## Point defects in crystals that contain aluminium: maximum atomic spin moment and gap between filled and empty levels

The maximum atomic spin moment and gap between filled and empty levels tabulated here were calculated for 13 point defects in crystals that contain aluminium. The calculations used SCAN and were run in VASP. The crystal structures were relaxed beforehand with PBE, a different method from the one used for the values here.

| crystal | crystal structure | defect | max. spin moment of an atom (μB) | gap between filled and empty levels (eV) |
|---|---|---|---|---|
| InAlN2 | P3m1 | In vacancy (site 3 of 3), cell of 35 atoms | 0.554 | 0.000 |
| YScAlN3 | Pm | Al vacancy (6-fold site), cell of 23 atoms | 0.440 | 0.000 |
| Li2Al3AgO6 | C2/m | Li-on-Al antisite (site 1 of 2), cell of 36 atoms | 0.315 | 0.000 |
| Al2O3 | R-3c | Zr-doped, cell of 40 atoms | 0.719 | 0.000 |
| NbAlO4 | Cmmm | Al vacancy, +2% biaxial strain in the (001) plane, cell of 23 atoms | 0.464 | 0.000 |
| AlGa5N6 | P31m | Al interstitial, cell of 37 atoms | 0.205 | 0.000 |
| Al3GaO6 | R3 | 8.33% Sn | 0.361 | 0.127 |
| ZnAl2Se4 | I-4 | Al vacancy (site 1 of 2), cell of 34 atoms | 0.386 | 0.233 |
| Al4AsP3 | Amm2 | As vacancy, −1% biaxial strain in the (001) plane, cell of 31 atoms | 0.071 | 0.293 |
| AlBN2 | P-4m2 | Al vacancy, cell of 31 atoms | 0.493 | 0.362 |
| CaAlF5 | C2/c | Pb-doped, cell of 28 atoms | 0.322 | 0.404 |
| Mg4NbAlO8 | I-4 | H interstitial, cell of 29 atoms | 0.681 | 0.463 |
| ScAlN2 | P3m1 | Ge-doped, cell of 36 atoms | 0.290 | 0.689 |

In this table the gap between filled and empty levels and the maximum atomic spin moment vary without any obvious connection to one another.